# Calculated mean nearest-neighbour distance and formation energy of crystals that contain tungsten

Listed here are mean nearest-neighbour distance and formation energy for 10 crystals that contain tungsten. They were obtained from calculations with GPAW 26.7.0 at the PBEsol level.

| crystal | structure | mean nearest-neighbour distance (Å) | formation energy (eV/atom) |
|---|---|---|---|
| PtW2Ge5 | P4/mmm | 2.739 | 0.38 |
| TaW2Mo2 | Cm | 2.728 | -0.09 |
| Al12W | Im-3 | 2.719 | -0.07 |
| IrW | Pmma | 2.711 | -0.31 |
| Re2W5 | C2/m | 2.682 | 0.08 |
| HfW3Si8 | Cmmm | 2.627 | -0.42 |
| PdWGe | P-62m | 2.473 | 0.05 |
| TaWMo2P4 | Amm2 | 2.448 | -0.75 |
| K2TlWF6 | Fm-3m | 2.328 | -2.04 |
| Ta3WO8 | Cmmm | 2.001 | -2.45 |

In this table the formation energy is highest for PtW2Ge5 and lowest for Ta3WO8, with values of 0.38 eV/atom and -2.45 eV/atom. The mean nearest-neighbour distance and the formation energy broadly rise together: a larger mean nearest-neighbour distance usually comes with a higher formation energy. TaW2Mo2 and Re2W5 do not follow this tendency. TaW2Mo2 has the larger mean nearest-neighbour distance (2.728 Å against 2.682 Å), but its formation energy (-0.09 eV/atom) is lower than that of Re2W5 (0.08 eV/atom). A further exception is IrW. Its mean nearest-neighbour distance is larger than that of PdWGe (2.711 Å against 2.473 Å), yet its formation energy is lower (-0.31 eV/atom against 0.05 eV/atom).